Calculated maximum gap near the Fermi level, substitution energy and change in volume per atom for a set of point defects in crystals that contain hafnium

The table below gives the maximum gap near the Fermi level, substitution energy and change in volume per atom of 10 point defects in crystals that contain hafnium, all calculated with PBEsol in VASP.

| crystal | crystal structure | defect | max. gap near the Fermi level (eV) | substitution energy (eV) | change in volume (%) |
|---|---|---|---|---|---|
| HfSnS4 | Imma | Ga-doped, cell of 24 atoms | 0.322 | 0.6 | −2.44 |
| HfSiO4 | I4_1/amd | Sc-doped, cell of 36 atoms | 5.256 | 3.3 | 0.31 |
| Ba3Hf2SnO9 | P4/mmm | Y-doped, cell of 30 atoms | 2.020 | 0.8 | 0.69 |
| HfTi3O8 | Immm | Ta-doped, cell of 36 atoms | 2.162 | 0.8 | 1.31 |
| ZrHfTi2O8 | P2 | Nb-doped, cell of 24 atoms | 2.948 | 1.9 | 1.35 |
| HfSi2SnO8 | I-4m2 | Ga-doped, cell of 36 atoms | 2.746 | 5.5 | 1.75 |
| Zr3HfO8 | I-42m | Y-doped, cell of 24 atoms | 4.097 | 2.2 | 2.23 |
| ZrHfO4 | Cmmm | Bi-doped, cell of 24 atoms | 2.519 | 7.9 | 2.41 |
| Hf3SnO8 | Immm | Bi-doped, cell of 24 atoms | 0.924 | 8.3 | 2.81 |
| Ba2HfTiO6 | Fm-3m | Bi-doped, cell of 40 atoms | 0.940 | 8.1 | 4.06 |

The change in volume per atom is largest for Bi-doped Ba2HfTiO6 (4.06 %) and smallest for Ga-doped HfSnS4 (−2.44 %). As a tendency, a higher substitution energy goes with a larger change in volume per atom. Sc-doped HfSiO4 and Ta-doped HfTi3O8 go against this. The substitution energy of Sc-doped HfSiO4 is higher (3.3 eV against 0.8 eV), but its change in volume per atom is smaller (0.31 % against 1.31 %).

Each defect is neutral, and its energy is taken relative to the pure elements with which atoms are exchanged.